# Summary of band gaps across crystals of space group I-4m2

For 11 crystals of space group I-4m2, the table lists band gaps. These are calculated values, obtained with PBEsol in Quantum ESPRESSO. The crystal structures themselves come from an earlier relaxation with LDA. Just to be clear, the mean atomic masses are not computed results but are simply derived from the formulae.

| crystal | band gap (eV) | mean atomic mass (u) |
|---|---|---|
| TiVO4 | 0.0 | 27.1 |
| TiWO4 | 0.0 | 49.3 |
| NbVO4 | 0.0 | 34.6 |
| In3AsP2 | 0.3 | 80.2 |
| LiLaSb2O7 | 0.4 | 45.6 |
| Al2InSb3 | 0.9 | 89.0 |
| Al2InAs3 | 1.1 | 65.6 |
| Ga3AsP2 | 1.3 | 57.7 |
| Al3AsP2 | 1.3 | 36.3 |
| Al2InP3 | 1.4 | 43.6 |
| TaNbB2O8 | 3.1 | 35.3 |

As far as this table goes, knowing the band gap of a crystal tells you little about its mean atomic mass.